Elastic constant C33, volume per atom, elastic constant C13 and elastic constant C12 of crystals that contain tin

Consider the 8 crystals that contain tin in the table below, whose elastic constant C33, volume per atom, elastic constant C13 and elastic constant C12 have been obtained from r2SCAN calculations run in the unnamed plane-wave code.

| crystal | C33 (GPa) | volume per atom (Å³) | C13 (GPa) | C12 (GPa) |
|---|---|---|---|---|
| SiSnC2 (P3m1) | 436.47 | 13.11 | 58.26 | 92 |
| CoSn (P6/mmm) | 292.57 | 16.61 | 69.10 | 109 |
| CuSnPF (P4/mmm) | 313.18 | 17.19 | 40.33 | 39 |
| Ir3Sn2S2 (R-3m) | 225.35 | 18.11 | 74.99 | 99 |
| Mg3Sn2S2 (R-3m) | 85.47 | 22.82 | 28.34 | 26 |
| AuSn (NiAs type) | 157.11 | 23.00 | 61.50 | 79 |
| Si3Sn (P3m1) | 184.42 | 23.50 | 29.13 | 42 |
| Si2GeSn (P31m) | 170.77 | 24.08 | 26.20 | 41 |

Of all the crystals in the table, Si2GeSn has the largest volume per atom, 24.08 Å³, and SiSnC2 the smallest, 13.11 Å³. As a rule, though not without exceptions, a higher elastic constant C33 goes together with a smaller volume per atom in this table. One exception is Si3Sn compared with Mg3Sn2S2. Its elastic constant C33 of 184.42 GPa exceeds the 85.47 GPa of Mg3Sn2S2, while its volume per atom of 23.50 Å³ is larger than the 22.82 Å³ of Mg3Sn2S2.